### Band gap, ionisation energy, electron affinity and mean nearest-neighbour distance of single layers

Each row of the table is one of 13 single layers, and the columns give the band gap, ionisation energy, electron affinity and mean nearest-neighbour distance. These values were obtained by calculation with r2SCAN+SOC in the unnamed code.

```
crystal,band gap (eV),ionisation energy (eV),electron affinity (eV),mean nearest-neighbour distance (Å)
Bi2Te3,0.4,5.501,5.14,3.11
Sb2Te3,0.5,5.077,4.54,3.04
WMoTe4,0.9,4.749,3.83,2.73
HfSe2,1.2,6.607,5.46,2.69
WMoSe4,1.4,5.279,3.89,2.53
TiSn3SeS7,0.8,6.752,5.97,2.50
TiS2,0.3,6.078,5.77,2.42
WS2,1.7,5.710,4.05,2.41
WMoS4,1.7,5.923,4.26,2.40
NbReS4,1.2,5.879,4.69,2.40
TaRhS4,0.7,6.174,5.47,2.38
PbF4,3.5,11.028,7.51,2.03
MoO2,1.0,6.892,5.86,2.03
```

Start by finding the ends of the range. PbF4 has the largest electron affinity in the table, 7.51 eV, and WMoTe4 has the smallest electron affinity, 3.83 eV. A crystal with a larger electron affinity will, more often than not, also have a higher ionisation energy. The trend breaks for Bi2Te3 and WMoS4: Bi2Te3 has a larger electron affinity (5.14 eV, against 4.26 eV for WMoS4), but the ionisation energy of Bi2Te3 is lower, at 5.501 eV against 5.923 eV. Sb2Te3 and WS2 break the trend as well: Sb2Te3 has the larger electron affinity (4.54 eV against 4.05 eV), yet its ionisation energy of 5.077 eV is lower than the 5.710 eV of WS2.